This section reports calculated change in volume per atom and distance to the site's neighbours for 8 point defects in crystals that contain lithium. All values come from PBE calculations carried out in SIESTA.

| crystal | crystal structure | defect | change in volume (%) | mean distance to neighbours (Å) |
|---|---|---|---|---|
| Li2Te | antifluorite | 12.5% As | −2.6 | 2.69 |
| RbLi2H3 | P-3m1 | 12.5% Mg | −0.3 | 2.08 |
| LiAg3 | P6_3/mmc | 16.7% Cu | −0.9 | 2.86 |
| LiAg | R-3m | Cu-doped, cell of 32 atoms | −0.6 | 2.79 |
| Li4FeCuCl8 | C2/m | Zn-doped, cell of 28 atoms | 0.6 | 2.49 |
| Li6CoCl8 | Fm-3m | Mg-doped, cell of 30 atoms | 0.4 | 2.52 |
| Li2PtH4 | I4/mmm | Cu-doped, cell of 28 atoms | −3.1 | 1.56 |
| Sr4LiMg | I422 | Zn-doped, cell of 24 atoms | −2.1 | 3.54 |

Within this set, knowing the distance to the site's neighbours of a crystal says little about its change in volume per atom. Of the crystals listed, Zn-doped Sr4LiMg has the largest distance to the site's neighbours, at 3.54 Å, and Cu-doped Li2PtH4 the smallest distance to the site's neighbours, at 1.56 Å.